Worked example: volume per atom, minimum direct gap and effective electron mass of crystals of three elements

This exercise uses 9 crystals of three elements. Their volume per atom, minimum direct gap and effective electron mass come from calculations with r2SCAN+rVV10+SOC in the unnamed code. The mean atomic mass needs no calculation of the crystal. The formula is enough.

```
crystal,structure,mean atomic mass (u),volume per atom (Å³),minimum direct gap (eV),electron mass (mₑ)
LaIn2N3,P-3m1,68,14.3,1.3,0.16
AlGa2N3,Imm2,35,11.0,3.0,0.23
PbSb2O6,P-31m,61,14.5,2.8,0.41
ScInS2,P6_3/mmc,56,22.1,1.6,0.42
ZnSnSe2,P-6m2,86,30.4,0.7,0.60
CaSiF6,Fm-3m,23,15.1,8.2,0.63
CsAsF6,R-3,40,16.1,6.9,0.85
RbAsF6,R-3,34,14.3,6.7,0.85
TlAsF6,R-3,49,14.4,5.2,0.88
```

Of all the crystals, CaSiF6 has the largest minimum direct gap. It is 8.2 eV. At the other end stands ZnSnSe2, with 0.7 eV. Sort the crystals by minimum direct gap. The mean atomic mass then mostly falls. So a larger minimum direct gap tends to mean a lower mean atomic mass. The trend fails for PbSb2O6 and ScInS2. Their minimum direct gap values are 2.8 eV and 1.6 eV. Their mean atomic mass values are 61 u and 56 u. The mean atomic mass of PbSb2O6 is higher, although its minimum direct gap is larger. Take the 4 crystals that contain fluorine. Their minimum direct gap is 6.8 eV on average. The remaining crystals average 1.9 eV.